**Crystals of space group I-4m2: elastic constant C12, product of resistivity and mean free path and minimum optical phonon frequency**

We calculate the elastic constant C12, product of resistivity and mean free path and minimum optical phonon frequency of 6 crystals of space group I-4m2 with r2SCAN, using the unnamed code, and collect the results in the table below.

```
crystal    C12 (GPa)  resistivity × mean free path (×10⁻¹⁶ Ω m²)  min. optical phonon at Γ (cm⁻¹)
HfPtRuSi2        161                                      13.494                             80.2
TiPtRuSi2        157                                      12.702                             73.5
HfPdRuSi2        154                                      12.926                             91.6
HfNiRuSi2        152                                      12.783                            114.5
ZrPtRuSi2        150                                      13.396                            105.9
VWC              140                                      10.844                            117.8
```

The elastic constant C12 ranges from 140 GPa for VWC to 161 GPa for HfPtRuSi2. Most crystals that have a higher elastic constant C12 show a lower minimum optical phonon frequency.

The tendency does not hold for HfPtRuSi2 and TiPtRuSi2. With 161 GPa against 157 GPa, HfPtRuSi2 has the higher elastic constant C12, yet its minimum optical phonon frequency (80.2 cm⁻¹) is higher than that of TiPtRuSi2 (73.5 cm⁻¹). On average, the elastic constant C12 comes to 156 GPa for the 3 crystals that contain platinum and to 149 GPa for the rest. The steps down the group in TiPtRuSi2 157 GPa, ZrPtRuSi2 150 GPa, HfPtRuSi2 161 GPa do not move the elastic constant C12 in one direction throughout.